We calculated the band gaps of 15 crystals of space group P4/nmm. The calculations used PBE and were run in GPAW. The structures used here were relaxed with r2SCAN before these calculations were made. Unlike the other columns, the mean atomic mass was not calculated. It is taken from the formula.

```
crystal,band gap (eV),mean atomic mass (u)
ZrSiSe,0.000,66
YAlN2,0.390,36
PbBrCl,2.521,108
TiAg,0.000,78
KMgBi,0.530,91
PbHCl,1.714,81
ScInN2,0.510,47
KCdSb,0.000,91
NbWC,0.000,96
RbCuAgBr4,0.000,82
PbClF,3.414,87
NbAlC,0.000,44
ScAlN2,0.271,25
CdSnO2,0.000,66
Pb2SeS,0.326,131
```

In this table, the band gap and the mean atomic mass show no clear relation. Of the crystals in the table, 3 contain chlorine. They average 2.550 eV in band gap. The remaining crystals average 0.169 eV.